# Calculated longitudinal speed of sound, elastic constant C33 and elastic constant C44 for crystals of three elements

Below you will find 12 crystals of three elements, each with its longitudinal speed of sound, elastic constant C33 and elastic constant C44 as calculated in the unnamed code with r2SCAN+D4.

| crystal | structure | longitudinal speed of sound (km/s) | C33 (GPa) | C44 (GPa) |
|---|---|---|---|---|
| H4NF | P6_3mc | 6.06 | 38 | 4 |
| K3SI | R3 | 3.00 | 16 | 8 |
| Ag3SI | R3 | 3.12 | 65 | 9 |
| ZnCdO2 | P3m1 | 4.94 | 208 | 17 |
| Li3SI | R3 | 4.21 | 51 | 17 |
| InCuO2 | P6_3/mmc | 5.51 | 358 | 18 |
| NaInS2 | R-3m | 4.99 | 81 | 31 |
| CaMg2Sb2 | P-3m1 | 4.66 | 77 | 32 |
| AlGaS3 | R3c | 6.79 | 187 | 38 |
| In3AsP2 | I-4m2 | 4.66 | 94 | 43 |
| CsS2O6 | R-3m | 7.49 | 280 | 83 |
| CsSe2O6 | Fd-3m | 6.93 | 259 | 101 |

The elastic constant C33 and the longitudinal speed of sound mostly move together in this table, with a higher elastic constant C33 usually meaning a higher longitudinal speed of sound. The tendency does not hold for In3AsP2 and H4NF. Although In3AsP2 has a higher elastic constant C33 (94 GPa against 38 GPa), its longitudinal speed of sound (4.66 km/s) is lower than that of H4NF (6.06 km/s).